# Computed minimum direct gap, electron affinity and ionisation energy of films with (11-20) faces

We compute the minimum direct gap, electron affinity and ionisation energy of 13 films with (11-20) faces with vdW-DF-C09, using SIESTA, and collect the results in the table. Before these calculations, we relax the crystal structures with PBEsol.

```
crystal,crystal structure,film,minimum direct gap (eV),electron affinity (eV),ionisation energy (eV)
Ga2PN(11-20),P3m1,3.5 Å,2.215,3.15,5.368
GaAs(11-20),wurtzite,4.0 Å,1.795,3.64,5.438
InBAsP(11-20),P3m1,3.7 Å,1.139,4.29,5.369
AlGa3AsP3(11-20),R3m,9.7 Å,1.331,4.37,5.221
ScAlO3(11-20),R3c,7.6 Å,3.709,2.93,6.638
ScAlN2(11-20),P3m1,8.3 Å,2.303,2.01,4.231
MgZn4Se4S(11-20),R3m,4.0 Å,2.872,3.18,6.051
MgZn3O4(11-20),P3m1,6.5 Å,1.971,4.01,5.965
Al3Ga2AsP4(11-20),R3m,5.8 Å,0.362,5.03,5.382
ZnSiBiAs(11-20),R3m,4.2 Å,0.784,4.09,4.874
CdPbSeS(11-20),R3m,4.1 Å,2.254,3.29,5.163
GaInSbN(11-20),P3m1,3.9 Å,1.415,3.44,4.857
Pb5Te2Se2S(11-20),R3m,6.6 Å,0.716,4.04,4.597
```

Where the electron affinity is larger, the minimum direct gap is usually smaller. One exception involves AlGa3AsP3(11-20) and Pb5Te2Se2S(11-20). The electron affinity of AlGa3AsP3(11-20) is larger (4.37 eV against 4.04 eV), but its minimum direct gap is larger (1.331 eV against 0.716 eV). MgZn3O4(11-20) and GaInSbN(11-20) likewise break the pattern. MgZn3O4(11-20) shows the larger electron affinity, 4.01 eV compared with 3.44 eV, but its minimum direct gap is larger, at 1.971 eV compared with 1.415 eV for GaInSbN(11-20). Splitting the table, we find a mean electron affinity of 4.28 eV for the 5 crystals that contain arsenic and of 3.26 eV for all others.